Computed formation energy and effective hole mass for crystals that contain zinc

Using VASP 6.6.1 at the PBEsol level, we calculated the formation energy and effective hole mass of 18 crystals that contain zinc. The table summarizes the results.

\begin{tabular}{lrrr}
\hline
crystal & structure & formation energy (eV/atom) & hole mass (mₑ) \\
\hline
Zn3TeS2 & Cmc2\_1 & -0.645 & 0.42 \\
Zn2AlAuTe4 & I-42m & -0.317 & 0.17 \\
ZnHgSiSe2S2 & C2 & -0.474 & 0.35 \\
Zn6Te5Se & Cm & -0.436 & 0.19 \\
ZnGa2Te4 & I-4 & -0.328 & 0.19 \\
Zn3TeSe2 & P3m1 & -0.547 & 0.23 \\
Zn2GaAgO4 & P2/m & -1.245 & 0.59 \\
MgZn2SeS2 & P3m1 & -0.946 & 0.34 \\
MgZnO2 & Ima2 & -2.089 & 0.79 \\
MgZn2S3 & Pmn2\_1 & -1.005 & 0.48 \\
ZnGaInTe4 & I-4 & -0.323 & 0.18 \\
ZnCd3SeS3 & Cm & -0.627 & 0.29 \\
HfZnO3 & R-3c & -2.720 & 1.44 \\
Mg3ZnSi4N8 & P1 & -1.225 & 1.21 \\
Mg3Zn2CdS6 & C2 & -1.070 & 0.58 \\
ZnCd4Se5 & I-4m2 & -0.571 & 0.15 \\
Zn2CdBr4F2 & I4/mmm & -1.255 & 0.89 \\
MgZnO2 & I-42d & -2.090 & 0.97 \\
\hline
\end{tabular}

Crystals with a larger effective hole mass tend to have a lower formation energy. The trend does not hold for ZnGa2Te4 and ZnCd4Se5. Although the effective hole mass of ZnGa2Te4 is larger (0.19 mₑ versus 0.15 mₑ), its formation energy, -0.328 eV/atom, is higher than that of ZnCd4Se5, -0.571 eV/atom.